Table 1 lists the effective electron mass, volume per atom and formation energy of 8 crystals that contain hafnium, calculated at the SCAN level with VASP 6.6.1. The mean atomic mass is not a calculated quantity but follows directly from the chemical formula.

| crystal | structure | electron mass (mₑ) | volume per atom (Å³) | formation energy (eV/atom) | mean atomic mass (u) |
|---|---|---|---|---|---|
| HfO2 | P4_2/nmc | 0.9 | 10.9 | −3.8792 | 70.16 |
| Ba2ZrHfO6 | P4/mmm | 0.5 | 14.6 | −3.7290 | 64.04 |
| ZrHfO4 | P-4m2 | 0.9 | 11.1 | −3.8504 | 55.62 |
| HfGeO4 | P2_1/c | 0.4 | 10.8 | −2.8010 | 52.52 |
| BaHfAs2O8 | P-3m1 | 0.5 | 16.1 | −2.4521 | 49.47 |
| ZrHfTiGeO8 | I-4 | 2.5 | 10.5 | −3.2550 | 43.18 |
| BaHfP2O8 | P-3m1 | 0.7 | 14.9 | −3.1972 | 42.15 |
| HfSi2SnO8 | Cmmm | 0.4 | 9.9 | −2.7688 | 40.11 |

There is a clear tendency for the formation energy to be lower in crystals whose effective electron mass is larger. Exceptions do occur. BaHfAs2O8 has a larger effective electron mass than HfGeO4 (0.5 mₑ against 0.4 mₑ), yet its formation energy is higher (−2.4521 eV/atom against −2.8010 eV/atom).